Here are the calculated volume per atom, transverse speed of sound and longitudinal speed of sound of 14 crystals that contain silver. Method: PET-MAD-S 1.6+D3(BJ), run in UPET 0.3.1.

```
crystal                volume per atom (Å³)  transverse speed of sound (km/s)  longitudinal speed of sound (km/s)
LiAgH2 (Pmn2_1)                        10.4                             1.730                               3.630
VAgO3 (Fd-3m)                          11.8                             2.487                               5.885
AlInAg2W4O16 (P2)                      11.9                             2.209                               4.548
AgSbO3 (Fd-3m)                         13.5                             3.207                               5.889
AgC2N3 (Cmcm)                          13.6                             1.640                               3.192
NaIn2AgS4 (C2/m)                       20.3                             2.068                               4.277
Cu2AgPSe4 (I-42m)                      21.3                             1.853                               3.998
La6Ag2SiGeS14 (P3)                     22.6                             2.521                               4.673
AlGaAg2Se4 (I-4)                       24.3                             1.780                               3.837
GaAgSe2 (I-42d)                        24.4                             1.676                               3.673
Li2NbAgS4 (P-42m)                      26.8                             1.882                               3.319
AlAgTeSe (I2_12_12_1)                  27.0                             1.698                               3.671
Cd2Cu3AgGe2Te8 (C2)                    29.0                             1.722                               3.489
AlCdAgHgTe4 (I-4)                      32.4                             1.482                               3.195
```

Where the transverse speed of sound is higher, the longitudinal speed of sound is usually higher too. The trend fails for Li2NbAgS4 and GaAgSe2. Li2NbAgS4 has the higher transverse speed of sound of the two, 1.882 km/s against 1.676 km/s. Still, its longitudinal speed of sound is lower, at 3.319 km/s against 3.673 km/s. With 2.487 km/s and 2.521 km/s, VAgO3 and La6Ag2SiGeS14 are nearly equal in transverse speed of sound. Their longitudinal speed of sound is not: 5.885 km/s versus 4.673 km/s.